### Data set: crystals of space group I4/mmm that contain hydrogen and their electronic permittivity and Poisson's ratio

Below are 8 crystals of space group I4/mmm that contain hydrogen. Their electronic permittivity and Poisson's ratio were computed at the PBEsol level with VASP.

```json
[
  {"crystal": "K2CaH4", "electronic relative permittivity": 3.03, "Poisson's ratio": 0.21},
  {"crystal": "K2MgH4", "electronic relative permittivity": 3.28, "Poisson's ratio": 0.20},
  {"crystal": "K2ZnH4", "electronic relative permittivity": 4.73, "Poisson's ratio": 0.21},
  {"crystal": "Li2PdH4", "electronic relative permittivity": 5.16, "Poisson's ratio": 0.32},
  {"crystal": "K2MgH2F2", "electronic relative permittivity": 2.52, "Poisson's ratio": 0.24},
  {"crystal": "K2PtH4", "electronic relative permittivity": 2.96, "Poisson's ratio": 0.29},
  {"crystal": "K2CdH4", "electronic relative permittivity": 4.64, "Poisson's ratio": 0.24},
  {"crystal": "Mg3H2Cl4", "electronic relative permittivity": 2.78, "Poisson's ratio": 0.26}
]
```

The Poisson's ratio ranges from 0.20 for K2MgH4 to 0.32 for Li2PdH4. So Li2PdH4 has the highest value, and K2MgH4 has the lowest. Now we compare the Poisson's ratio with the electronic permittivity. In this table, no clear relation between them can be seen.